### Calculated Young's modulus and density of states near the Fermi level of crystals that contain sulfur

PBE+D3(BJ) calculations in the unnamed plane-wave code give the Young's modulus and density of states near the Fermi level shown below for 9 crystals that contain sulfur.

```
crystal,Young's modulus (GPa),DOS within 0.2 eV of the Fermi level (states/eV per atom)
GeSeS (P-3m1),52.8,0.20
Ge2Se3S (P3m1),51.9,0.21
GaS (NiAs type),110.6,0.28
Nb2SnS6 (P-3m1),77.5,0.47
ReMoSe2S2 (P3m1),94.5,0.47
IrS2 (CdI2 type),103.8,0.52
ZrWTe2S2 (P-6m2),61.7,0.55
NbWTe2S2 (P-6m2),76.4,0.68
IrS2 (P6_3/mmc),67.8,0.80
```

In this set, the Young's modulus does not follow the density of states near the Fermi level in any clear way. Values of Young's modulus run from 51.9 GPa (Ge2Se3S) up to 110.6 GPa (GaS).